**Point defects in crystals that contain platinum: distance to the site's neighbours and change in volume per atom**

In this table, 11 point defects in crystals that contain platinum appear with their distance to the site's neighbours and change in volume per atom. None of the numbers were measured. All were calculated with PET-OMat-S in UPET 0.3.1.

| crystal | crystal structure | defect | mean distance to neighbours (Å) | change in volume (%) |
|---|---|---|---|---|
| Pt3PO4F3 | R3 | 25% N | 1.8022 | -2.438 |
| PtSnS | P2_13 | As-doped, cell of 24 atoms | 2.5522 | 0.699 |
| Co2PdPtSi4 | Pm | Zn-doped, cell of 32 atoms | 2.6023 | 1.421 |
| PdPtSi2 | P2_1/m | 12.5% Al, −2% biaxial strain in the (100) plane | 2.6338 | 0.134 |
| Fe2Ni3Pt3 | Pmm2 | 8.33% Pd | 2.6713 | -0.104 |
| PdPtTe2 | Pm | 12.5% Al | 2.7264 | 0.533 |
| ZrTiPt2Si2 | Pmn2_1 | Sn-doped, cell of 24 atoms | 2.7699 | 2.914 |
| PtSi | Pnma | 6.25% Sb | 2.7864 | 2.523 |
| AlPt3 | I4/mcm | Sn-doped, cell of 32 atoms | 2.8424 | 1.396 |
| Sc4GaPt3 | R-3m | In-doped, cell of 32 atoms | 3.0856 | 1.069 |
| BaPt2S3 | P4_12_12 | Sr-doped, cell of 24 atoms | 3.4062 | -0.991 |

Of all entries, Sn-doped ZrTiPt2Si2 has the largest change in volume per atom (2.914 %) and Pt3PO4F3 with 25% N the smallest (-2.438 %). No clear connection between distance to the site's neighbours and change in volume per atom can be seen in these data.